## Effective electron mass, volume per atom and effective hole mass, crystals of four elements

10 crystals of four elements. Columns: effective electron mass, volume per atom and effective hole mass. Values calculated with r2SCAN, run in VASP.

| crystal | structure | electron mass (mₑ) | volume per atom (Å³) | hole mass (mₑ) |
|---|---|---|---|---|
| ZrSi2GeO8 | C2/m | 1.1 | 9.39 | 1.5 |
| YScB2O6 | R-3 | 1.7 | 10.93 | 1.7 |
| Li2LaAlO4 | C2/m | 0.6 | 12.63 | 1.3 |
| Ba2GaOsO6 | Fm-3m | 1.2 | 12.88 | 1.9 |
| TiMnIrGe | F-43m | 0.6 | 13.33 | 0.3 |
| Ca2ZrHfO6 | R3m | 0.6 | 13.91 | 1.5 |
| SrAgSCl | P4/nmm | 0.3 | 23.07 | 1.0 |
| Al3Ga3Sb4As2 | Cm | 0.1 | 26.91 | 0.2 |
| Al3Ga2InSb6 | Pm | 0.1 | 30.20 | 0.1 |
| AlInAg2Te4 | I-4 | 0.1 | 32.34 | 0.3 |

Where the volume per atom is larger, the effective electron mass is mostly smaller. Counterexample: volume per atom of YScB2O6 is larger than that of ZrSi2GeO8 (10.93 Å³, 9.39 Å³), yet the effective electron mass of YScB2O6 is larger (1.7 mₑ, 1.1 mₑ).